**Crystals that contain selenium: densities of states near the Fermi level**

For 10 crystals that contain selenium, the densities of states near the Fermi level were computed with RPBE, using GPAW. The results are given in the table. All structures used here were first relaxed with rev-vdW-DF2. The mean atomic mass is included for reference. It is fixed by the formula, not computed.

```
crystal     structure  mean atomic mass (u)  DOS within 0.2 eV of the Fermi level (states/eV per atom)
HfPtTe2Se2       P2/m                 131.1                                                      0.289
ZrWTe3Se         P3m1                 122.8                                                      0.305
NbWTeSe3         P3m1                 106.9                                                      0.509
PdReSe2S2        P3m1                  85.8                                                      0.537
FeCoTeSe         Pmm2                  80.3                                                      0.524
ReSnSeS3         P3m1                  80.0                                                      0.399
TaMoSeS3         P3m1                  75.3                                                      0.419
MnPSe3            R-3                  64.6                                                      0.386
CuGeSeS        Pmn2_1                  61.8                                                      0.443
MnGeSeS        Pmn2_1                  59.6                                                      0.118
```

Sorting the table by density of states near the Fermi level does not bring the mean atomic mass into any recognizable order. PdReSe2S2 has the highest density of states near the Fermi level in the table (0.537 states/eV per atom), and MnGeSeS the lowest (0.118 states/eV per atom).